## Calculated density of states near the Fermi level and volume per atom of crystals of three elements

I ran PBEsol calculations in VASP for 10 crystals of three elements, and the table below gives the density of states near the Fermi level and volume per atom that came out of them. The mean atomic mass is listed only for reference, since it follows from the formula rather than from the calculations.

\begin{tabular}{lrrrr}
\hline
crystal & structure & DOS within 0.2 eV of the Fermi level (states/eV per atom) & mean atomic mass (u) & volume per atom (Å³) \\
\hline
TiCrB3 & Cmcm & 0.5 & 26 & 8.555 \\
VGaNi2 & Heusler & 0.9 & 60 & 11.722 \\
CuW2O6 & Fm-3m & 0.2 & 59 & 12.513 \\
TiCu2Au & F-43m & 0.8 & 93 & 13.984 \\
Al6Co2Pt & Immm & 0.6 & 53 & 15.494 \\
YIr2Si2 & P4/nmm & 0.5 & 106 & 16.384 \\
CuAg2Pb & Pmn2\_1 & 0.3 & 122 & 17.963 \\
MoSnS4 & P-4m2 & 0.8 & 57 & 18.695 \\
LuYAg6 & R-3m & 0.6 & 114 & 19.122 \\
SmSbTe & P4/nmm & 3.1 & 133 & 28.318 \\
\hline
\end{tabular}

- The volume per atom ranges from 8.555 Å³ for TiCrB3 up to 28.318 Å³ for SmSbTe.
- The mean atomic mass and the volume per atom broadly go together here, so that a higher mean atomic mass usually comes with a larger volume per atom.
- VGaNi2 and Al6Co2Pt go against the trend. With a mean atomic mass of 60 u, VGaNi2 lies above Al6Co2Pt at 53 u, while its volume per atom is smaller, at 11.722 Å³ against 15.494 Å³.